Calculated with revPBE in PySCF, the minimum direct gaps of 8 crystals that contain caesium are collected in the table below. Before these calculations, all structures had been relaxed with PBEsol. No calculation enters the mean atomic mass, which the formula alone fixes.

| crystal | minimum direct gap (eV) | mean atomic mass (u) |
|---|---|---|
| CsGeI3 (cubic perovskite) | 0.30 | 117.2 |
| CsGeI3 (R3m) | 0.40 | 117.2 |
| CsGeBr3 (R3m) | 0.52 | 89.1 |
| CsGeCl3 (R3m) | 1.17 | 62.4 |
| CsPbI3 (cubic perovskite) | 1.22 | 144.2 |
| Cs2PdC2 (P-3m1) | 1.79 | 79.3 |
| Cs2GeCl6 (Fm-3m) | 2.15 | 61.2 |
| CsLaMoO5 (P4/nmm) | 3.13 | 56.0 |

Of all entries, CsLaMoO5 reaches the largest minimum direct gap (3.13 eV) and CsGeI3 (cubic perovskite) the smallest (0.30 eV). As the mean atomic mass increases, the minimum direct gap mostly decreases. Compare CsPbI3 with CsGeBr3: the mean atomic mass is 144.2 u against 89.1 u, while the minimum direct gap is 1.22 eV against 0.52 eV, so CsPbI3 has the larger minimum direct gap despite the higher mean atomic mass. Split by whether they contain germanium, the crystals differ in mean minimum direct gap: 0.91 eV for those 5, 2.05 eV for the others. In the series CsGeCl3 1.17 eV, CsGeBr3 0.52 eV, CsGeI3 (R3m) 0.40 eV, one element moves down a group, and the minimum direct gap falls at each step.